### Table of formation energy, transverse speed of sound, longitudinal speed of sound and Poisson's ratio for crystals that contain lead

The table holds formation energy, transverse speed of sound, longitudinal speed of sound and Poisson's ratio for 6 crystals that contain lead. The values come from PBEsol calculations run in GPAW.

```
crystal          structure  formation energy (eV/atom)  transverse speed of sound (km/s)  longitudinal speed of sound (km/s)  Poisson's ratio
WPb2                P6_222                      0.9958                               1.6                                3.27            0.340
SiPb3                P-4m2                      0.3993                               1.1                                2.53            0.387
Pb4TeSe3              Cmmm                     -0.4787                               1.9                                3.28            0.261
Ba3PbO               Pm-3m                     -1.4244                               2.0                                3.40            0.221
SrPbO3    cubic perovskite                     -1.6831                               2.9                                5.26            0.280
SrPb3F8              Pm-3m                     -2.7280                               1.9                                3.94            0.347
```

Crystals with a higher longitudinal speed of sound mostly have a lower formation energy. Compare WPb2 with SiPb3: longitudinal speed of sound 3.27 km/s against 2.53 km/s, formation energy 0.9958 eV/atom against 0.3993 eV/atom. The longitudinal speed of sound of WPb2 is higher, yet its formation energy is higher. Formation energy ranges from -2.7280 eV/atom for SrPb3F8 to 0.9958 eV/atom for WPb2.